Here we look at 7 crystals of space group Amm2. Their volume per atom, band gap and density were calculated in VASP 6.6.1 with r2SCAN, and the table below shows the results. The mean atomic mass in the table is not a result of the calculations, since it follows directly from the chemical formula.

```
crystal,mean atomic mass (u),volume per atom (Å³),band gap (eV),density (g/cm³)
Pd5PtGe3,105.01,15.2,0.00,11.481
Zr2HfTiN2,72.80,15.0,0.00,8.070
NaTaO3,50.39,12.3,2.84,6.784
TaTlF8,53.73,13.4,2.16,6.643
ZrTi9Ge6,59.86,16.4,0.00,6.054
NbTlF8,44.93,13.5,2.24,5.546
VTlF8,40.73,13.3,2.05,5.073
```

On the whole, the volume per atom falls as the band gap rises: where the band gap is larger, the volume per atom is usually smaller. You can see an exception in NbTlF8 and VTlF8: NbTlF8 has the larger band gap of the two, 2.24 eV compared with 2.05 eV, and still its volume per atom (13.5 Å³) is larger than that of VTlF8 (13.3 Å³).

A useful series is VTlF8 2.05 eV, NbTlF8 2.24 eV, TaTlF8 2.16 eV. Only one element changes, moving down a group, but the band gap neither rises nor falls all the way. If we split the table into the 3 crystals that contain fluorine and the remaining ones, the mean band gap is 2.15 eV for the first group and 0.71 eV for the second.